**On the basal-plane phonon-limited resistivity at 300 K, density and basal-plane product of resistivity and mean free path of crystals that contain silver**

In the table that follows, 8 crystals that contain silver are listed together with their basal-plane phonon-limited resistivity at 300 K, density and basal-plane product of resistivity and mean free path. These values were not measured but calculated, with r2SCAN in the unnamed plane-wave code.

| crystal | basal-plane phonon-limited resistivity at 300 K (μΩ cm) | density (g/cm³) | basal-plane product of resistivity and mean free path (×10⁻¹⁶ Ω m²) |
|---|---|---|---|
| Cu3Ag (I4/mmm) | 2.18 | 9.576 | 7.33 |
| Cu2Ag (I4/mmm) | 2.48 | 9.672 | 7.53 |
| LiAg (WC type) | 5.75 | 5.864 | 8.73 |
| Ga2Cu3Ag (P3m1) | 7.79 | 8.700 | 7.48 |
| In4AgAu (P4/mmm) | 8.68 | 8.877 | 11.06 |
| AlAg (NiAs type) | 9.41 | 6.793 | 9.98 |
| In2Ag (P4/mmm) | 10.42 | 8.147 | 11.16 |
| TiAl2Ag (P4/mmm) | 26.04 | 5.398 | 16.81 |

The basal-plane phonon-limited resistivity at 300 K and the density largely ran against each other: a higher basal-plane phonon-limited resistivity at 300 K usually came with a lower density. This did not hold for In4AgAu and LiAg. The basal-plane phonon-limited resistivity at 300 K of In4AgAu was higher (8.68 μΩ cm against 5.75 μΩ cm), while its density was higher (8.877 g/cm³ against 5.864 g/cm³). The 3 crystals that contain copper had a mean density of 9.316 g/cm³, the others one of 7.016 g/cm³. The values of the density spanned the range between TiAl2Ag, with 5.398 g/cm³, and Cu2Ag, with 9.672 g/cm³.